**Calculated ionisation energy, surface energy, electron affinity and band gap: films that contain sulfur**

The table lists ionisation energy, surface energy, electron affinity and band gap for 20 films that contain sulfur, calculated with LDA in Quantum ESPRESSO.

```
crystal          crystal structure    film  ionisation energy (eV)  surface energy (J/m²)  electron affinity (eV)  band gap (eV)
Hg3TeS2(11-20)                P3m1   4.3 Å                    5.45                  0.211                   4.293           1.15
K2S(111)              antifluorite  16.6 Å                    3.50                  0.234                   1.311           2.19
Pb2SeS(110)                 P4/mmm   6.0 Å                    4.53                  0.260                   3.223           1.30
Cd5Te4S(11-20)                 R3m   4.5 Å                    5.60                  0.296                   3.692           1.91
MgSnSeS(11-20)                 R3m   3.9 Å                    5.41                  0.336                   3.216           2.20
Cd2SeS(100)                 Pmn2_1   4.2 Å                    6.15                  0.396                   4.002           2.15
Sb4Te3S3(010)                 C2/m   8.2 Å                    5.07                  0.401                   4.319           0.75
Na2SO4(010)                   Fddd   4.8 Å                    6.70                  0.403                   2.040           4.66
Zn2GeS4(101)                 I-42m   4.7 Å                    6.49                  0.482                   3.777           2.72
SrS(001)                 rock salt  17.7 Å                    4.76                  0.514                   2.616           2.14
Mg3ZnS4(110)                P4/mmm  12.7 Å                    5.39                  0.530                   4.236           1.16
ZnCd2SeS2(010)                  Cm   6.0 Å                    5.92                  0.534                   4.224           1.70
Zn5Se2S3(11-20)                R3m   5.7 Å                    6.10                  0.593                   3.770           2.33
PdS2(010)                     Pbca   5.6 Å                    5.72                  0.613                   5.108           0.61
Mg4Se3S(11-20)                 R3m   6.2 Å                    6.15                  0.628                   3.537           2.61
MgZn4S5(11-20)                 R3m   5.7 Å                    6.14                  0.687                   3.757           2.38
Pt3Se4S2(010)                   Cm   3.7 Å                    4.90                  0.833                   4.698           0.20
PdPtSe2S2(010)              P2_1/c   5.6 Å                    5.38                  0.975                   5.136           0.24
BeGaAgS3(100)                  P-1   9.7 Å                    5.97                  0.992                   5.375           0.59
ZrSO(001)                    P2_13   8.5 Å                    5.01                  1.694                   3.101           1.91
```

The largest electron affinity belongs to BeGaAgS3(100), at 5.375 eV. The smallest belongs to K2S(111), at 1.311 eV. In most cases, the larger the electron affinity, the smaller the band gap. The tendency does not hold for Zn2GeS4(101) and SrS(001). Although the electron affinity of Zn2GeS4(101) (3.777 eV) is larger than that of SrS(001) (2.616 eV), its band gap (2.72 eV) is larger than that of SrS(001) (2.14 eV).